Calculated electronic permittivity, bulk modulus and transverse speed of sound of crystals that contain caesium

The following table contains calculated values of the electronic permittivity, bulk modulus and transverse speed of sound for 7 crystals that contain caesium. The calculations were carried out in VASP with PBEsol.

| crystal | structure | electronic relative permittivity | bulk modulus (GPa) | transverse speed of sound (km/s) |
|---|---|---|---|---|
| Cs2TiAg2Se4 | P4_2/mcm | 5.67 | 26 | 1.61 |
| CsRb3I4 | Pm-3m | 2.86 | 11 | 1.16 |
| Cs4IBr3 | Im-3m | 3.25 | 15 | 1.39 |
| CsKNb2O6 | P4/mmm | 7.12 | 185 | 4.54 |
| CsRbS3 | Cmc2_1 | 4.10 | 15 | 1.54 |
| CsRb5O6 | Imm2 | 2.87 | 28 | 1.57 |
| CsKPdF6 | F-43m | 2.34 | 18 | 1.33 |

The transverse speed of sound ranges from 1.16 km/s for CsRb3I4 to 4.54 km/s for CsKNb2O6. As a rule, the crystals with the higher electronic permittivity are also those with the higher transverse speed of sound. CsRb3I4 and CsKPdF6 run against this tendency. Although CsRb3I4 has the higher electronic permittivity (2.86, compared with 2.34 for CsKPdF6), its transverse speed of sound of 1.16 km/s is lower than the 1.33 km/s of CsKPdF6.